For 15 crystals of space group Imm2 that contain arsenic, the minimum optical phonon frequency, volume per atom, density and bulk modulus were calculated with SevenNet-0, using SevenNet, and the results are collected in the following table.

```json
[
  {"crystal": "La2GaPt2As", "min. optical phonon at Γ (cm⁻¹)": 39.68, "volume per atom (Å³)": 23.110, "density (g/cm³)": 9.7, "bulk modulus (GPa)": 93.9},
  {"crystal": "TaNbAsP", "min. optical phonon at Γ (cm⁻¹)": 114.23, "volume per atom (Å³)": 16.997, "density (g/cm³)": 9.3, "bulk modulus (GPa)": 171.2},
  {"crystal": "La2GaPd2As", "min. optical phonon at Γ (cm⁻¹)": 33.21, "volume per atom (Å³)": 23.237, "density (g/cm³)": 7.6, "bulk modulus (GPa)": 77.2},
  {"crystal": "TaNb5As2P4", "min. optical phonon at Γ (cm⁻¹)": 43.52, "volume per atom (Å³)": 16.811, "density (g/cm³)": 7.6, "bulk modulus (GPa)": 175.1},
  {"crystal": "GaIn2As2N", "min. optical phonon at Γ (cm⁻¹)": 42.62, "volume per atom (Å³)": 22.450, "density (g/cm³)": 5.7, "bulk modulus (GPa)": 51.9},
  {"crystal": "In5Sb2As3", "min. optical phonon at Γ (cm⁻¹)": 36.09, "volume per atom (Å³)": 32.255, "density (g/cm³)": 5.4, "bulk modulus (GPa)": 39.2},
  {"crystal": "GaIn4As5", "min. optical phonon at Γ (cm⁻¹)": 44.85, "volume per atom (Å³)": 28.424, "density (g/cm³)": 5.3, "bulk modulus (GPa)": 43.4},
  {"crystal": "Ga5Sb4As", "min. optical phonon at Γ (cm⁻¹)": 43.68, "volume per atom (Å³)": 28.679, "density (g/cm³)": 5.3, "bulk modulus (GPa)": 43.1},
  {"crystal": "In3SbAsP", "min. optical phonon at Γ (cm⁻¹)": 43.25, "volume per atom (Å³)": 30.593, "density (g/cm³)": 5.2, "bulk modulus (GPa)": 42.5},
  {"crystal": "GaIn4As4P", "min. optical phonon at Γ (cm⁻¹)": 38.96, "volume per atom (Å³)": 27.637, "density (g/cm³)": 5.2, "bulk modulus (GPa)": 46.8},
  {"crystal": "GaIn2As2P", "min. optical phonon at Γ (cm⁻¹)": 55.47, "volume per atom (Å³)": 26.306, "density (g/cm³)": 5.1, "bulk modulus (GPa)": 52.1},
  {"crystal": "Ga3SbAsP", "min. optical phonon at Γ (cm⁻¹)": 61.57, "volume per atom (Å³)": 24.372, "density (g/cm³)": 5.0, "bulk modulus (GPa)": 55.1},
  {"crystal": "Ga5As4P", "min. optical phonon at Γ (cm⁻¹)": 61.79, "volume per atom (Å³)": 23.108, "density (g/cm³)": 4.9, "bulk modulus (GPa)": 62.4},
  {"crystal": "AlGa4As5", "min. optical phonon at Γ (cm⁻¹)": 60.96, "volume per atom (Å³)": 23.733, "density (g/cm³)": 4.8, "bulk modulus (GPa)": 60.0},
  {"crystal": "Al3SbAsP", "min. optical phonon at Γ (cm⁻¹)": 76.49, "volume per atom (Å³)": 24.322, "density (g/cm³)": 3.5, "bulk modulus (GPa)": 66.8}
]
```

The highest bulk modulus in the table is found for TaNb5As2P4, at 175.1 GPa, and the lowest bulk modulus for In5Sb2As3, at 39.2 GPa. On the whole, a higher bulk modulus is accompanied by a smaller volume per atom, though some exceptions occur. If Al3SbAsP is compared with GaIn2As2N, the tendency is seen to be reversed. The bulk modulus of Al3SbAsP (66.8 GPa) is higher than that of GaIn2As2N (51.9 GPa), whereas its volume per atom (24.322 Å³) is larger than that of GaIn2As2N (22.450 Å³).